Ionisation energy and band gap for a set of films with (11-20) faces

We report here the ionisation energy and band gap of 9 films with (11-20) faces, each calculated with r2SCAN in the unnamed plane-wave code. Each structure had been relaxed with PBE before the present calculations.

```
crystal	crystal structure	film	ionisation energy (eV)	band gap (eV)
Ga3InP4(11-20)	P3m1	4.0 Å	6.0	2.21
GaInSe3(11-20)	R3c	6.8 Å	6.1	1.05
Ga2SbAs(11-20)	R3m	8.5 Å	5.0	1.02
GaInBAs3(11-20)	P3m1	7.9 Å	5.0	0.88
GaInN2(11-20)	R3m	10.2 Å	5.5	0.86
LiGaTe2(11-20)	R3m	19.8 Å	5.3	0.57
Y2Ni2BiSb(11-20)	R3m	4.5 Å	3.5	0.44
In2SbP(11-20)	P3m1	17.8 Å	4.7	0.43
Cs4PBr(11-20)	R-3m	15.6 Å	1.8	0.19
```

Among the crystals listed, the largest band gap is found for Ga3InP4(11-20), at 2.21 eV, while Cs4PBr(11-20) has the smallest, at 0.19 eV. Across the table, band gap and ionisation energy broadly rise together.

One departure from this trend involves Ga2SbAs(11-20) and GaInN2(11-20): although the band gap of Ga2SbAs(11-20) is larger (1.02 eV versus 0.86 eV), its ionisation energy, 5.0 eV, is lower than that of GaInN2(11-20), 5.5 eV. For the 6 entries that contain gallium, the mean band gap is 1.10 eV, against 0.35 eV for the others.